## Crystals of space group P3m1: elastic constant C13, Young's modulus and density

The table lists elastic constant C13, Young's modulus and density for 12 crystals of space group P3m1. All values were calculated with PBE in VASP.

| crystal | C13 (GPa) | Young's modulus (GPa) | density (g/cm³) |
|---|---|---|---|
| B3P2N | 44 | 345.96 | 3.0 |
| TaSi3C4 | 79 | 299.12 | 5.7 |
| NbSiC2 | 125 | 200.66 | 4.9 |
| ScAl3In2N6 | 102 | 173.14 | 4.7 |
| Si5C | 54 | 155.18 | 2.5 |
| Al2Ga3InP6 | 36 | 112.68 | 3.6 |
| AlGa5As2P4 | 26 | 109.06 | 4.1 |
| AlGa2As3 | 29 | 100.11 | 4.6 |
| Zn5CdSe2S4 | 37 | 71.27 | 4.5 |
| Zn3CdS4 | 39 | 70.72 | 4.2 |
| MgCd3Te2Se2 | 26 | 36.73 | 4.9 |
| HgCdTe2 | 22 | 33.94 | 6.4 |

Elastic constant C13 and Young's modulus tend to rise together. Where the elastic constant C13 is higher, the Young's modulus is mostly higher. ScAl3In2N6 goes against this: its elastic constant C13 is higher than that of B3P2N (102 GPa against 44 GPa), yet its Young's modulus is lower (173.14 GPa against 345.96 GPa). The Young's modulus of B3P2N is 345.96 GPa, the highest here. The Young's modulus of HgCdTe2 is 33.94 GPa, the lowest here. PBE usually gives volumes slightly larger than measured. Densities are then slightly too low. The calculations say nothing about whether all these crystals can be made. Several are hypothetical.